The table below lists the formation energies I have calculated so far for 9 crystals of three elements, using PBE+D3(BJ) in GPAW. Unlike the other columns, the mean atomic mass needs no calculation beyond the formula.

\begin{tabular}{lrrr}
\hline
crystal & structure & formation energy (eV/atom) & mean atomic mass (u) \\
\hline
Sb2Te2S & P3m1 & -0.1845 & 106.2 \\
Ge4Te3S5 & Pm & -0.2009 & 69.5 \\
GeSnSe4 & C2 & -0.2515 & 84.5 \\
BSbN2 & R3 & -0.3313 & 40.1 \\
Pt2SnSe6 & C2/m & -0.3821 & 109.2 \\
Bi2Se2S & P2/m & -0.4131 & 121.6 \\
Al8Se5S3 & P3m1 & -0.7444 & 44.2 \\
Hf3Se2S4 & P-3m1 & -1.5788 & 91.3 \\
Mg3PbO4 & I4mm & -1.9627 & 43.0 \\
\hline
\end{tabular}

Knowing the mean atomic mass of a crystal here tells me little about its formation energy.